## Comparing volume per atom and density across crystals of space group P-3m1

In this section we compare 13 crystals of space group P-3m1. With PET-OMat-S+D3(BJ) in UPET 0.3.1, we calculate their volume per atom and density, which the table lists. The mean atomic mass does not come from the calculations. It follows directly from the chemical formula.

```
crystal      mean atomic mass (u)  volume per atom (Å³)  density (g/cm³)
MgAl2C2                     20.46                  11.2              3.0
MgB2C2                      13.99                   7.2              3.2
K3Cr2AgO8                   32.65                  16.0              3.4
Zn2Al2S5                    38.34                  17.1              3.7
SrMg2Sb2                    75.95                  29.4              4.3
Cs2Al2Sb2O7                 51.95                  19.7              4.4
BaMg2Sb2                    85.89                  31.7              4.5
PSe                         54.97                  19.5              4.7
Zr3HfSe8                    90.33                  24.4              6.2
AlGa2N3                     34.74                   9.1              6.4
ZrHfSe4                     97.60                  24.3              6.7
MoTeS                       85.20                  20.7              6.8
ZrHf2Se6                   102.45                  24.3              7.0
```

The mean atomic mass and the density mostly rise together: a higher mean atomic mass usually comes with a higher density. SrMg2Sb2 does not follow this trend. Its mean atomic mass is higher than that of AlGa2N3 (75.95 u against 34.74 u), but its density is lower (4.3 g/cm³ against 6.4 g/cm³). Why is SrMg2Sb2 less dense than AlGa2N3 when its atoms are heavier? Each atom in SrMg2Sb2 takes up 29.4 Å³, while in AlGa2N3 it takes up 9.1 Å³. With density given by mean atomic mass over volume per atom, the larger volume wins. With a mean atomic mass of 85.89 u for BaMg2Sb2 and 85.20 u for MoTeS, the two crystals are almost equal in this respect, yet the density is 4.5 g/cm³ for BaMg2Sb2 and 6.8 g/cm³ for MoTeS. If we split the table, the 3 crystals that contain zirconium reach a mean density of 6.6 g/cm³, and the rest reach 4.4 g/cm³. ZrHf2Se6 has the highest density in the table (7.0 g/cm³), and MgAl2C2 has the lowest density (3.0 g/cm³).